### The band gap and density of crystals of space group C2/m that contain aluminium from calculation

Using CP2K 2026.2 and rev-vdW-DF2, we determined the band gap and density of 8 crystals of space group C2/m that contain aluminium. The table summarizes these results. The column for mean atomic mass followed from the composition alone and did not depend on the calculations.

| crystal | band gap (eV) | density (g/cm³) | mean atomic mass (u) |
|---|---|---|---|
| AlCuSb4Te8 | 0.000 | 6.200 | 114.17 |
| Hf4ZnAl6Ag | 0.000 | 8.419 | 87.43 |
| AlWS4 | 0.000 | 5.096 | 56.51 |
| TiNbAl6 | 0.000 | 3.947 | 37.83 |
| Sc2Al2InN5 | 1.187 | 5.158 | 32.87 |
| YSc2Al2N5 | 0.596 | 4.584 | 30.28 |
| Sc2Al2GaN5 | 1.055 | 4.739 | 28.36 |
| AlPN2 | 1.137 | 2.867 | 21.49 |

Across the table, the band gap mostly decreased where the mean atomic mass increased. The tendency did not hold for Sc2Al2InN5 compared with Sc2Al2GaN5: with a higher mean atomic mass (32.87 u against 28.36 u), Sc2Al2InN5 had a larger band gap, 1.187 eV against 1.055 eV. Averaged over the 4 crystals that contain nitrogen, the band gap was 0.994 eV. The remaining crystals averaged 0.000 eV.